Calculated effective electron mass and band gap of crystals of space group Cm

The table below gives the effective electron mass and band gap of 9 crystals of space group Cm, as calculated with TPSS in VASP 6.6.1. Before these calculations, the structures were relaxed with a different method, r2SCAN. The values of mean atomic mass are taken from the formula of each crystal and were not calculated.

| crystal | electron mass (mₑ) | mean atomic mass (u) | band gap (eV) |
|---|---|---|---|
| Al5Ga3Sb3As5 | 0.061 | 68 | 0.42 |
| Ga5InAs5P | 0.037 | 72 | 0.55 |
| MgZnCd2Te4 | 0.111 | 103 | 1.31 |
| Ba2SrTi3O9 | 0.813 | 43 | 2.19 |
| MgZnCd2S4 | 0.185 | 55 | 1.84 |
| Al5InSb5As | 0.104 | 78 | 0.74 |
| Al3InO6 | 0.337 | 29 | 3.37 |
| Al3Ga2InAs5P | 0.090 | 62 | 1.20 |
| MgZnCd2Se4 | 0.118 | 79 | 1.25 |

At the upper end of the range in band gap stands Al3InO6, with 3.37 eV. At the lower end stands Al5Ga3Sb3As5, with 0.42 eV. Crystals with a larger band gap tend, on the whole, to have a larger effective electron mass as well. An exception is found in Ga5InAs5P and Al5Ga3Sb3As5. The band gap of Ga5InAs5P is larger (0.55 eV against 0.42 eV), but its effective electron mass, at 0.037 mₑ, is smaller than that of Al5Ga3Sb3As5, at 0.061 mₑ. The 4 crystals that contain arsenic have a mean band gap of 0.73 eV, while the remaining crystals have a mean of 1.99 eV. These calculations leave open whether every crystal listed can be synthesised. Several of them exist only on paper.